## Crystals of space group P6_3/mmc: volume per atom and density

For 16 crystals of space group P6_3/mmc, the volume per atom and density were calculated with PBE in VASP, and the results are collected in the table. Unlike the other columns, the mean atomic mass is not calculated but taken from the formula of each crystal.

```json
[
  {"crystal": "ZnBi3", "mean atomic mass (u)": 173.1, "volume per atom (Å³)": 28.7, "density (g/cm³)": 10.0},
  {"crystal": "InB3", "mean atomic mass (u)": 36.8, "volume per atom (Å³)": 12.2, "density (g/cm³)": 5.0},
  {"crystal": "Hf3C2", "mean atomic mass (u)": 111.9, "volume per atom (Å³)": 15.3, "density (g/cm³)": 12.1},
  {"crystal": "PbTe3", "mean atomic mass (u)": 147.5, "volume per atom (Å³)": 30.7, "density (g/cm³)": 8.0},
  {"crystal": "EuZnGe", "mean atomic mass (u)": 96.7, "volume per atom (Å³)": 22.9, "density (g/cm³)": 7.0},
  {"crystal": "K3Os", "mean atomic mass (u)": 76.9, "volume per atom (Å³)": 35.9, "density (g/cm³)": 3.6},
  {"crystal": "Li2O", "mean atomic mass (u)": 10.0, "volume per atom (Å³)": 12.5, "density (g/cm³)": 1.3},
  {"crystal": "Ga3W", "mean atomic mass (u)": 98.3, "volume per atom (Å³)": 15.8, "density (g/cm³)": 10.3},
  {"crystal": "Nb2O", "mean atomic mass (u)": 67.3, "volume per atom (Å³)": 13.7, "density (g/cm³)": 8.1},
  {"crystal": "Ti2AlC", "mean atomic mass (u)": 33.7, "volume per atom (Å³)": 14.0, "density (g/cm³)": 4.0},
  {"crystal": "MoAs3", "mean atomic mass (u)": 80.2, "volume per atom (Å³)": 18.2, "density (g/cm³)": 7.3},
  {"crystal": "SnP2", "mean atomic mass (u)": 60.2, "volume per atom (Å³)": 25.4, "density (g/cm³)": 3.9},
  {"crystal": "Si2Sn", "mean atomic mass (u)": 58.3, "volume per atom (Å³)": 21.6, "density (g/cm³)": 4.5},
  {"crystal": "Ni2Cu", "mean atomic mass (u)": 60.3, "volume per atom (Å³)": 11.2, "density (g/cm³)": 8.9},
  {"crystal": "SrO", "mean atomic mass (u)": 51.8, "volume per atom (Å³)": 20.8, "density (g/cm³)": 4.1},
  {"crystal": "PtSe3", "mean atomic mass (u)": 108.0, "volume per atom (Å³)": 23.9, "density (g/cm³)": 7.5}
]
```

- The density ranges from 1.3 g/cm³ for Li2O to 12.1 g/cm³ for Hf3C2.
- The mean atomic mass generally follows the density. A higher density usually comes with a higher mean atomic mass, though not in every case.
- One counterexample is InB3, whose density of 5.0 g/cm³ is higher than that of K3Os (3.6 g/cm³), although its mean atomic mass, 36.8 u, is lower than the 76.9 u of K3Os.
- Despite heavier atoms, K3Os has the lower density, since they take up more space (35.9 Å³ per atom against 12.2 Å³ for InB3). With density defined as mean atomic mass over volume per atom, the volume difference settles the comparison.
- The 3 crystals that contain oxygen have a mean density of 4.5 g/cm³, compared with 7.1 g/cm³ for the others.
- With 8.0 g/cm³ and 8.1 g/cm³, PbTe3 and Nb2O are nearly matched in density. In mean atomic mass, however, they differ clearly: 147.5 u for PbTe3 and 67.3 u for Nb2O.